Band gaps of crystals of space group P-43m

Here are 9 crystals of space group P-43m. Their band gaps were calculated with PBE in FLEUR. All structures had been relaxed with PBEsol before these runs. Mean atomic mass comes straight from the formula, not from the calculations.

```
crystal   mean atomic mass (u)  band gap (eV)
Ge5Sn3                   89.91            0.0
Ga4Sb3As                 89.89            0.0
Zn3CdO4                  46.57            0.3
Ga3AlAs4                 66.98            0.7
TaCu3Se4                 85.93            1.6
Al3InP4                  39.96            1.8
SiC7                     14.02            2.7
Hf3SnO8                  65.18            4.0
NaLi7O4                  11.30            4.6
```

Where the band gap is larger, the mean atomic mass is mostly lower. Compare TaCu3Se4 and Zn3CdO4: the band gap of TaCu3Se4 is larger (1.6 eV against 0.3 eV), while its mean atomic mass is higher (85.93 u against 46.57 u). The band gap averages 3.0 eV over the 3 crystals that contain oxygen and 1.1 eV over the rest.